## Volume per atom and density of states near the Fermi level of crystals that contain carbon

This page collects calculated volume per atom and density of states near the Fermi level for 9 crystals that contain carbon. The calculations were carried out in GPAW 26.7.0 at the r2SCAN level.

| crystal | volume per atom (Å³) | DOS within 0.2 eV of the Fermi level (states/eV per atom) |
|---|---|---|
| HfC2 (P6/mmm) | 9.69 | 0.26 |
| Ta2NbC3 (P-3m1) | 11.16 | 0.31 |
| WC (wurtzite) | 12.51 | 0.23 |
| NbWSi2C4 (P3m1) | 11.85 | 0.32 |
| Pb7C (Amm2) | 32.82 | 0.38 |
| MoC (zinc blende) | 12.70 | 0.61 |
| ZrNbSiC (R3m) | 15.09 | 0.72 |
| TaVC2 (P-6m2) | 10.08 | 0.45 |
| Si3Ge3PbC (R3m) | 20.13 | 0.13 |

When the density of states near the Fermi level and the volume per atom are compared across the table, no consistent relation is found. For ZrNbSiC, a density of states near the Fermi level of 0.72 states/eV per atom is calculated, which is the highest in the table. The lowest density of states near the Fermi level is that of Si3Ge3PbC, 0.13 states/eV per atom.